Listed below are 9 crystals that contain chromium, each with its mean nearest-neighbour distance and maximum atomic spin moment, all calculated with r2SCAN+rVV10 as implemented in the unnamed plane-wave code.

```json
[
  {"crystal": "TaCrO4", "structure": "I4_1md", "mean nearest-neighbour distance (Å)": 1.9464, "max. spin moment of an atom (μB)": 2.41},
  {"crystal": "CrClO", "structure": "Pmmn", "mean nearest-neighbour distance (Å)": 2.0876, "max. spin moment of an atom (μB)": 2.44},
  {"crystal": "Cr2AlN", "structure": "P6_3/mmc", "mean nearest-neighbour distance (Å)": 2.1728, "max. spin moment of an atom (μB)": 2.10},
  {"crystal": "CrIn2F4", "structure": "I4/mmm", "mean nearest-neighbour distance (Å)": 2.2224, "max. spin moment of an atom (μB)": 2.83},
  {"crystal": "Cr2SiGeSe6", "structure": "R3", "mean nearest-neighbour distance (Å)": 2.3681, "max. spin moment of an atom (μB)": 2.96},
  {"crystal": "CrSBr", "structure": "Pmmn", "mean nearest-neighbour distance (Å)": 2.4278, "max. spin moment of an atom (μB)": 2.78},
  {"crystal": "CrSiTe3", "structure": "R-3", "mean nearest-neighbour distance (Å)": 2.5235, "max. spin moment of an atom (μB)": 3.20},
  {"crystal": "Rb3Cr2Cl9", "structure": "P6_3/mmc", "mean nearest-neighbour distance (Å)": 2.5585, "max. spin moment of an atom (μB)": 2.64},
  {"crystal": "CrAgTe2", "structure": "R3m", "mean nearest-neighbour distance (Å)": 2.7195, "max. spin moment of an atom (μB)": 3.18}
]
```

The mean nearest-neighbour distance is largest for CrAgTe2, at 2.7195 Å, and smallest for TaCrO4, at 1.9464 Å. As a rule, though with some exceptions, the crystals with a larger mean nearest-neighbour distance are also those with a larger maximum atomic spin moment. Rb3Cr2Cl9 departs from this tendency. Its mean nearest-neighbour distance is larger than that of Cr2SiGeSe6 (2.5585 Å against 2.3681 Å), yet its maximum atomic spin moment is smaller (2.64 μB against 2.96 μB).